## Crystals that contain oxygen: minimum direct gaps

The numbers below are calculated, not measured: minimum direct gaps for 10 crystals that contain oxygen, obtained with PBEsol in Quantum ESPRESSO 7.5. The mean atomic mass column needs no calculation at all, since the formula fixes it.

```
crystal                    mean atomic mass (u)  minimum direct gap (eV)
TiSnO3 (cubic perovskite)                  42.9                      1.0
Ta3SbO10 (P4mm)                            58.9                      1.7
KHf2SbO6 (I-42m)                           61.4                      1.9
ZrHfPb2O6 (Pmm2)                           78.0                      2.5
Mg3ZnO4 (P-43m)                            25.3                      2.7
Sc2Sn2O7 (Fd-3m)                           39.9                      2.9
Mg4ZrTiO8 (C2/m)                           26.0                      3.0
YScAl2O6 (P2_1/c)                          28.4                      3.3
CaAl2O4 (P2_1/m)                           22.6                      5.1
HfSi2O6 (C2)                               36.7                      5.3
```

If you sort by minimum direct gap, HfSi2O6 comes out on top with 5.3 eV and TiSnO3 at the bottom with 1.0 eV. On the whole, mean atomic mass and minimum direct gap move in opposite directions here. Where the mean atomic mass is higher, the minimum direct gap is usually smaller. Compare ZrHfPb2O6 with TiSnO3. Although ZrHfPb2O6 has the higher mean atomic mass, 78.0 u against 42.9 u, its minimum direct gap of 2.5 eV is larger than that of TiSnO3, 1.0 eV.